Table of band gaps for crystals that contain potassium

The table lists the band gaps of 6 crystals that contain potassium, calculated with PBE+D4 in CP2K. The crystal structures had been relaxed beforehand with PBE. The mean atomic mass comes from the formula, not from the calculations.

```
crystal  structure  band gap (eV)  mean atomic mass (u)
K2HN           R3m           0.60                    23
KNaTe         Pnma           1.89                    63
KLaBi       I4/mmm           0.00                   129
K5AgS3       P-62m           1.16                    44
KCu7O4        C2/m           0.71                    46
KAgHN          R3m           0.00                    40
```

The values of band gap and mean atomic mass in the table appear unrelated.